Crystals of three elements and their calculated volume per atom and minimum direct gap

The following table contains volume per atom and minimum direct gap for 19 crystals of three elements. The values were calculated with GPAW at the MS2 level. No calculation is required for the mean atomic mass, which is determined by the formula.

| crystal | structure | volume per atom (Å³) | mean atomic mass (u) | minimum direct gap (eV) |
|---|---|---|---|---|
| RbLaSe2 | R-3m | 34.048 | 95.58 | 2.865 |
| In2BrCl | R-3m | 33.629 | 86.25 | 1.208 |
| In3AsP2 | P3m1 | 26.473 | 80.22 | 0.577 |
| ZnCd2Se3 | I-4m2 | 26.394 | 87.85 | 1.057 |
| NaBeBi | P6_3/mmc | 24.399 | 80.33 | 1.083 |
| HfTeF2 | P4/mmm | 23.461 | 86.02 | 0.349 |
| GaInP2 | R3m | 23.116 | 61.62 | 1.097 |
| TiSiO4 | F-43m | 20.794 | 23.32 | 4.700 |
| NbRhSn | half-Heusler | 19.280 | 104.84 | 1.100 |
| HfNiSn | half-Heusler | 18.308 | 118.63 | 1.133 |
| VFeSb | half-Heusler | 15.703 | 76.18 | 1.437 |
| YScN2 | P3m1 | 15.317 | 40.47 | 1.864 |
| ScIn3N4 | P-43m | 15.247 | 55.68 | 1.095 |
| BaZrO3 | cubic perovskite | 14.800 | 55.31 | 3.770 |
| Li3Cl2F | I4/mmm | 14.637 | 18.45 | 6.944 |
| KMgF3 | cubic perovskite | 12.761 | 24.08 | 8.077 |
| ScAlN2 | P-4m2 | 12.411 | 24.99 | 3.176 |
| LiGaC | half-Heusler | 10.324 | 29.56 | 1.791 |
| LiAlC | half-Heusler | 9.799 | 15.31 | 3.676 |

The largest volume per atom in the table is found for RbLaSe2 (34.048 Å³), the smallest for LiAlC (9.799 Å³). The mean atomic mass is mostly higher where the volume per atom is larger. Against this trend, the mean atomic mass of In3AsP2 (80.22 u) is lower than that of HfNiSn (118.63 u), even though the volume per atom of In3AsP2 (26.473 Å³) is larger than that of HfNiSn (18.308 Å³). Also inconsistent with the tendency are the values for TiSiO4 and ScIn3N4. The mean atomic mass of TiSiO4 is lower (23.32 u against 55.68 u), even though TiSiO4 has the larger volume per atom (20.794 Å³ against 15.247 Å³). When the 3 crystals that contain lithium are taken separately, their mean volume per atom is 11.587 Å³, against 21.009 Å³ for all others.